Calculated maximum atomic spin moment and gap between filled and empty levels for point defects in crystals that contain oxygen

The table below lists the maximum atomic spin moment and gap between filled and empty levels of 16 point defects in crystals that contain oxygen, all calculated with vdW-DF2 in SIESTA 5.4.2. The geometries were taken from an earlier relaxation performed with PBE.

```
crystal    crystal structure                                      defect  max. spin moment of an atom (μB)  gap between filled and empty levels (eV)
MgZn2CdO4               Amm2                                      25% Ag                             0.302                                      0.04
TiSiO4                    P2                  Sb-doped, cell of 36 atoms                             0.333                                      0.44
ZnCdO2                  P3m1                Cd vacancy, cell of 35 atoms                             0.360                                      0.00
Mg2ZnCdO4               P4mm                  Cu-doped, cell of 32 atoms                             0.510                                      0.10
AlInCdO4                Imma                  Cu-doped, cell of 28 atoms                             0.554                                      0.17
LaYNb2O8                  C2                   H-doped, cell of 24 atoms                             0.636                                      0.35
Al2GaInO6                 Cm  Al vacancy (6-fold site), cell of 29 atoms                             0.689                                      0.14
HfTiO4                    Cm                                     12.5% N                             0.723                                      0.51
Y2SiGeO7                  Cm                   N-doped, cell of 33 atoms                             0.750                                      1.12
Si3GeO8                 Cmmm                                     12.5% N                             0.814                                      0.92
V2ZnO6                    C2   O vacancy (site 2 of 3), cell of 35 atoms                             0.926                                      0.00
Li2NbSbO6                R-3                Sb vacancy, cell of 39 atoms                             0.972                                      0.38
MgNiO2                  C2/m  Ni vacancy (site 2 of 2), cell of 23 atoms                             1.539                                      0.00
BaZrO3      cubic perovskite                  Fe-doped, cell of 40 atoms                             3.341                                      0.00
NaMnO2                  P2/c            O interstitial, cell of 33 atoms                             3.421                                      1.44
BiFeO3                   R3c                  Cd-doped, cell of 30 atoms                             3.834                                      0.00
```

The maximum atomic spin moments and gaps between filled and empty levels listed here do not follow each other in any evident way. Of all entries, Cd-doped BiFeO3 shows the largest maximum atomic spin moment (3.834 μB). At the other end stands MgZn2CdO4 with 25% Ag, with 0.302 μB. Splitting the table by whether the crystals contain cadmium gives mean maximum atomic spin moments of 0.431 μB for those 4 and 1.498 μB for the rest.